## Crystals that contain gallium: minimum direct gaps

We calculated the minimum direct gaps of 16 crystals that contain gallium with mBJ, using VASP. The results are collected in the table. The crystal structures had been relaxed with PBEsol before these calculations. The mean atomic mass was not a result of the calculations. It follows from the formula.

| crystal | minimum direct gap (eV) | mean atomic mass (u) |
|---|---|---|
| LiGaO2 (R-3m) | 6.249 | 27.2 |
| GaAsO4 (P3_121) | 5.793 | 34.8 |
| Al2GaN3 (Immm) | 4.150 | 27.6 |
| ScGaN2 (P-4m2) | 4.047 | 35.7 |
| Al2Ga2Bi2O9 (Pbam) | 3.857 | 50.4 |
| YGaN2 (P3m1) | 2.526 | 46.7 |
| Al2GaAsP2 (P3m1) | 2.475 | 43.4 |
| GaAlP2 (Cm) | 2.428 | 39.7 |
| Sc3GaInN5 (Cm) | 2.298 | 38.9 |
| Sc2GaB3N6 (Cm) | 2.121 | 23.0 |
| GaCdSbS4 (I-4) | 1.804 | 61.7 |
| Al3GaSb4 (Amm2) | 1.125 | 79.7 |
| GaInCu2O4 (C2/m) | 1.081 | 47.0 |
| AlGaInAs3 (P3m1) | 1.046 | 72.7 |
| Ga4SbAs2P (P-42m) | 1.023 | 72.7 |
| GaAgHg2O4 (P2/m) | 0.551 | 80.3 |

There was a general trend in the table for the mean atomic mass to be lower when the minimum direct gap was larger. Al2Ga2Bi2O9 and Sc2GaB3N6 went against the tendency. The minimum direct gap was larger for Al2Ga2Bi2O9 (3.857 eV) than for Sc2GaB3N6 (2.121 eV), while the mean atomic mass of Al2Ga2Bi2O9 (50.4 u) was higher than that of Sc2GaB3N6 (23.0 u). At the top of the range for minimum direct gap was LiGaO2 with 6.249 eV. At the bottom was GaAgHg2O4 with 0.551 eV. For the 3 crystals that contain antimony, the mean minimum direct gap came to 1.317 eV, compared with 2.971 eV for the others.